# Computed values of Poisson's ratio, longitudinal speed of sound and elastic constant C11 for crystals that contain zinc

Calculations with PET-OMAD-S in UPET yield the Poisson's ratio, longitudinal speed of sound and elastic constant C11 of 8 crystals that contain zinc, which the table collects.

| crystal | structure | Poisson's ratio | longitudinal speed of sound (km/s) | C11 (GPa) |
|---|---|---|---|---|
| Zn3Au | Cu3Au type | 0.41 | 3.7 | 141.06 |
| Ca2ZnWO6 | Fm-3m | 0.35 | 6.1 | 248.25 |
| BaZnGaPt | R3m | 0.34 | 3.2 | 118.18 |
| Y2ZnSe4 | spinel | 0.33 | 4.1 | 81.94 |
| ZnSiN2 | R-3m | 0.30 | 8.4 | 532.17 |
| KLiZnTe2 | I-4m2 | 0.29 | 2.9 | 54.30 |
| ZnSiN2 | R3m | 0.28 | 7.9 | 326.01 |
| Ti6ZnSn | P-6m2 | 0.27 | 5.9 | 200.14 |

The longitudinal speed of sound and the elastic constant C11 mostly rise together: crystals with a higher longitudinal speed of sound usually show a higher elastic constant C11. The tendency does not hold for Y2ZnSe4 and Zn3Au. Although Y2ZnSe4 has a higher longitudinal speed of sound (4.1 km/s, compared with 3.7 km/s), its elastic constant C11 is lower: 81.94 GPa against 141.06 GPa. No crystal here exceeds ZnSiN2 (R-3m) in elastic constant C11, and none falls below KLiZnTe2.